This table gives calculated values of the maximum gap near the Fermi level, change in volume per atom and distance to the site's neighbours for 13 point defects in crystals that contain tin, obtained with PBEsol in VASP.

```
crystal     crystal structure                                              defect  max. gap near the Fermi level (eV)  change in volume (%)  mean distance to neighbours (Å)
Si3SnO8                    C2                          Al-doped, cell of 24 atoms                                 3.3                  11.3                            1.732
MgCdSn2O6                  R3                                            12.5% Al                                 1.8                  -2.1                            1.956
GeSnO4                P-42_1m                          Al-doped, cell of 24 atoms                                 1.5                  -3.2                            1.935
SiGeSnN4                   Cc                          Nb-doped, cell of 28 atoms                                 1.5                  -0.8                            1.963
SnO2                 P4_2/mnm                           B-doped, cell of 24 atoms                                 1.3                  -1.1                            2.091
ZnCdSn2O6                  R3                          Si-doped, cell of 40 atoms                                 1.3                  -2.3                            1.832
HfSnO4                   Cmmm    12.5% N, −0.8% biaxial strain in the (010) plane                                 1.1                   0.3                            2.092
SnSiO4                 C222_1                                             12.5% P                                 1.1                  10.4                            2.238
Si5SnC6                    Pm                          Ga-doped, cell of 24 atoms                                 1.0                   1.4                            2.011
Si3SnC4                  P3m1  8.33% In, −1.5% biaxial strain in the (0001) plane                                 0.9                   1.4                            2.118
Hf2CoAuSn2                R3m                          Ni-doped, cell of 24 atoms                                 0.7                   0.2                            2.637
BaAg2SnS4                I222                          Sb-doped, cell of 32 atoms                                 0.4                   0.3                            2.511
SnS2                 I4_1/amd                          As-doped, cell of 24 atoms                                 0.3                   0.4                            2.716
```

The maximum gap near the Fermi level ranges from 0.3 eV for As-doped SnS2 to 3.3 eV for Al-doped Si3SnO8. Sorted by maximum gap near the Fermi level, the crystals fall roughly into the reverse order by distance to the site's neighbours. A larger maximum gap near the Fermi level usually comes with a smaller distance to the site's neighbours. MgCdSn2O6 with 12.5% Al and Si-doped ZnCdSn2O6 run against this tendency. Although the maximum gap near the Fermi level of MgCdSn2O6 with 12.5% Al is larger, 1.8 eV as against 1.3 eV, its distance to the site's neighbours (1.956 Å) is larger than that of Si-doped ZnCdSn2O6 (1.832 Å). Among the 7 crystals that contain oxygen, the maximum gap near the Fermi level averages 1.6 eV, and among the others it averages 0.8 eV.